## Computed surface energy, work function, density of states near the Fermi level and mean nearest-neighbour distance of films with (010) faces

For 15 films with (010) faces, the surface energy, work function, density of states near the Fermi level and mean nearest-neighbour distance given below were calculated with PBEsol using VASP.

| crystal | crystal structure | film | surface energy (J/m²) | work function (eV) | DOS within 0.2 eV of the Fermi level (states/eV per atom) | mean nearest-neighbour distance (Å) |
|---|---|---|---|---|---|---|
| ScTi2N3(010) | Immm | 8.6 Å | 1.380 | 2.6 | 0.3 | 2.063 |
| HfTi2CN2(010) | Immm | 6.6 Å | 1.557 | 3.0 | 0.3 | 2.115 |
| CoPtSi2(010) | Pmc2_1 | 17.7 Å | 2.364 | 4.8 | 0.3 | 2.283 |
| Al2CoNi(010) | Pmc2_1 | 4.9 Å | 1.743 | 3.8 | 0.5 | 2.318 |
| Pt3Se4S2(010) | C2/m | 7.4 Å | 1.166 | 5.1 | 0.4 | 2.388 |
| Al3CoNi2(010) | P2_1/m | 8.0 Å | 1.926 | 4.9 | 0.5 | 2.413 |
| FeCoNi(010) | Imm2 | 8.8 Å | 2.767 | 4.7 | 1.2 | 2.433 |
| CoNiRu(010) | Pmm2 | 5.3 Å | 3.024 | 4.9 | 1.6 | 2.445 |
| TiIrSi2(010) | P2_1/m | 4.0 Å | 1.669 | 4.9 | 0.6 | 2.489 |
| TiSi2(010) | Fddd | 12.3 Å | 2.189 | 4.6 | 0.5 | 2.504 |
| PtGe(010) | Pnma | 3.7 Å | 0.933 | 5.0 | 0.3 | 2.532 |
| InNi2Sb(010) | Pmn2_1 | 18.3 Å | 1.233 | 4.1 | 0.5 | 2.538 |
| HfNi(010) | Cmcm | 14.6 Å | 1.903 | 3.9 | 0.8 | 2.601 |
| NbW(010) | Cmmm | 4.5 Å | 2.934 | 4.6 | 1.2 | 2.652 |
| Mn3AuPd2(010) | Cmmm | 12.0 Å | 1.748 | 4.4 | 0.7 | 2.677 |

Knowing the mean nearest-neighbour distance of a crystal in this table says little about its work function. Averaged over the 4 crystals that contain titanium, the work function is 3.8 eV. For the remaining crystals the mean is 4.6 eV. The largest work function belongs to Pt3Se4S2(010), at 5.1 eV. The smallest belongs to ScTi2N3(010), at 2.6 eV.